Crystals that contain rhenium: density of states near the Fermi level and volume per atom

The following table contains calculated density of states near the Fermi level and volume per atom for 9 crystals that contain rhenium. The calculations used PBE+D3(BJ) as implemented in the unnamed code. It cannot be inferred from these calculations that all of the crystals are obtainable in practice, and some have so far been proposed only theoretically.

| crystal | structure | DOS within 0.2 eV of the Fermi level (states/eV per atom) | volume per atom (Å³) |
|---|---|---|---|
| VReSe2S2 | P3m1 | 0.9 | 17.5 |
| ReSeS | P6_3mc | 0.7 | 17.9 |
| TaReTeS3 | P3m1 | 0.6 | 18.9 |
| NbReSe2S2 | P3m1 | 0.7 | 18.9 |
| ReTeS | P6_3mc | 0.8 | 19.8 |
| ReMoTe2S2 | P3m1 | 0.4 | 20.0 |
| VReTe2S2 | P-6m2 | 0.7 | 20.5 |
| ReMoTe2S2 | P-6m2 | 0.3 | 20.8 |
| ReWTe2S2 | P-6m2 | 0.3 | 20.8 |

Averaged over the 3 crystals that contain selenium, the density of states near the Fermi level is 0.8 states/eV per atom. Over the other crystals it is 0.5 states/eV per atom. The table shows a tendency for the density of states near the Fermi level and the volume per atom to vary in opposite directions.

Although ReTeS has a higher density of states near the Fermi level than ReSeS (0.8 states/eV per atom and 0.7 states/eV per atom), its volume per atom of 19.8 Å³ is larger than the 17.9 Å³ of ReSeS. In addition, VReTe2S2 has a higher density of states near the Fermi level than TaReTeS3 (0.7 states/eV per atom and 0.6 states/eV per atom, respectively) but a larger volume per atom (20.5 Å³ and 18.9 Å³, respectively), which constitutes a further exception.